The numbers below are calculated, not measured: substitution energy and distance to the site's neighbours for 17 point defects in crystals that contain tin, obtained with r2SCAN in VASP.

```
crystal	crystal structure	defect	substitution energy (eV)	mean distance to neighbours (Å)
SnPb3Te3Se	P4/mmm	P-doped, cell of 32 atoms	1.75	2.987
Ti3Sn	P6_3/mmc	Cd-doped, cell of 24 atoms	1.31	2.941
CdSn2Te2Se	P3m1	As-doped, cell of 24 atoms	1.08	2.894
Cu2ZnSnSe4	I-42m	Te-doped, cell of 32 atoms	2.40	2.871
CsRbSnI6	F-43m	Fe-doped, cell of 36 atoms	1.47	2.768
Si2GeSn	Pmm2	In-doped, cell of 24 atoms	0.57	2.734
ZnSnAs2	R3m	Te-doped, cell of 28 atoms	0.09	2.729
MgGa2SnAs4	I-42m	Hg-doped, cell of 40 atoms	1.61	2.638
BaAg2SnS4	I222	Sb-doped, cell of 32 atoms	1.74	2.499
Si2Sn	I-4m2	Al-doped, cell of 30 atoms	0.26	2.449
ZnSnP2	I-42d	Nb-doped, cell of 32 atoms	0.39	2.433
Si3Sn	P3m1	Al-doped, cell of 36 atoms	-0.20	2.432
SnS2	I4_1/amd	Fe-doped, cell of 24 atoms	0.94	2.349
Cu2ZnSnS4	I-42m	Co-doped, cell of 32 atoms	0.64	2.281
ZrHf2SnO8	Pmmm	Y-doped, cell of 24 atoms	3.35	2.220
SnO2	Pa-3	P-doped, cell of 24 atoms	6.18	2.169
Si3Ge4Sn	Cm	C-doped, cell of 32 atoms	1.97	2.032
```

The substitution energy ranges from -0.20 eV for Al-doped Si3Sn up to 6.18 eV for P-doped SnO2. Distance to the site's neighbours and substitution energy don't seem to be connected in any obvious way here. Note on conventions: neutral defects only, and energies relative to the pure elements as the source or sink of atoms.